# A table of crystals of four elements with their mean nearest-neighbour distance and transverse speed of sound

Let us work through a set of 14 crystals of four elements. Their mean nearest-neighbour distance and transverse speed of sound were calculated with MACE 0.3.16 at the MACE-MPA-0 level and are listed below.

| crystal | structure | mean nearest-neighbour distance (Å) | transverse speed of sound (km/s) |
|---|---|---|---|
| KLaSn2O6 | P4/mmm | 2.208 | 3.7 |
| ZrTiN2O | Cc | 1.973 | 3.8 |
| Ga2In2SbP3 | Amm2 | 2.501 | 2.4 |
| ScRuBi2O6 | P4/mmm | 2.160 | 2.6 |
| Ta3NbV2N3 | P1 | 2.073 | 3.0 |
| In2Au2SnSb | P-4m2 | 2.922 | 1.0 |
| K2Ca2SbAs | P4mm | 3.164 | 2.1 |
| ZrHfNb2O8 | P2 | 2.018 | 3.1 |
| FeH2SeO5 | C2/c | 1.498 | 2.3 |
| Co5Ni2Si2Ge2 | P3m1 | 2.332 | 2.8 |
| AlGa4Sb2As3 | Cm | 2.527 | 2.4 |
| Ba2TaSnO6 | Fm-3m | 2.235 | 2.9 |
| Ga2In4As5P | Cm | 2.532 | 2.2 |
| TaNbV2O10 | Pm | 1.811 | 3.2 |

As a rule, a larger mean nearest-neighbour distance tends to come with a lower transverse speed of sound in this table, though not in every case. A departure from this is found for KLaSn2O6 and FeH2SeO5. Although the mean nearest-neighbour distance of KLaSn2O6 is larger (2.208 Å versus 1.498 Å), its transverse speed of sound is higher (3.7 km/s versus 2.3 km/s). Reading down the mean nearest-neighbour distance column, K2Ca2SbAs has the largest value at 3.164 Å, and FeH2SeO5 has the smallest at 1.498 Å.